Band gaps for crystals of space group P4mm that contain oxygen

This page gathers band gaps for 6 crystals of space group P4mm that contain oxygen. None of these numbers are measured. They come from WC calculations run in ABINIT. Structure relaxation was done beforehand, using PBEsol. The mean atomic mass does not come out of the calculations but follows from the chemical formula.

| crystal | band gap (eV) | mean atomic mass (u) |
|---|---|---|
| PbTiO3 | 1.7 | 60.61 |
| SrTiO3 | 1.8 | 36.70 |
| Ba3ZrTi2O9 | 1.8 | 49.53 |
| Sr2TiPbO6 | 0.8 | 52.63 |
| BaTiO3 | 1.8 | 46.64 |
| CaTiO3 | 2.2 | 27.19 |

Crystals with a higher mean atomic mass tend to have a smaller band gap, though not in every case. An example that breaks the pattern: PbTiO3 (mean atomic mass 60.61 u, band gap 1.7 eV) and Sr2TiPbO6 (mean atomic mass 52.63 u, band gap 0.8 eV). Although the mean atomic mass of PbTiO3 is higher, its band gap is larger.

As a rule, WC underestimates band gaps relative to measurement.